Formation energy, lattice parameter c and mean nearest-neighbour distance of crystals of the NiAs type

We calculated the formation energy, lattice parameter c and mean nearest-neighbour distance of 8 crystals of the NiAs type with LDA in VASP, and the results are listed below.

```
crystal  formation energy (eV/atom)  c (Å)  mean nearest-neighbour distance (Å)
BAs                            0.95  5.445                               2.2918
SiSn                           0.32  6.968                               2.8006
SiC                            0.47  4.715                               2.0204
BN                             0.13  3.982                               1.7382
PbS                           -0.57  7.230                               2.9444
InN                            0.14  5.592                               2.3299
LuSe                          -1.69  7.012                               2.7791
PbC                            1.95  6.180                               2.5293
```

The lattice parameter c ranges from 3.982 Å for BN up to 7.230 Å for PbS. On the whole, crystals with a larger mean nearest-neighbour distance also have a larger lattice parameter c, though not every pair follows this. Not every crystal fits, though. SiSn has a larger mean nearest-neighbour distance than LuSe (2.8006 Å against 2.7791 Å), yet a smaller lattice parameter c (6.968 Å against 7.012 Å).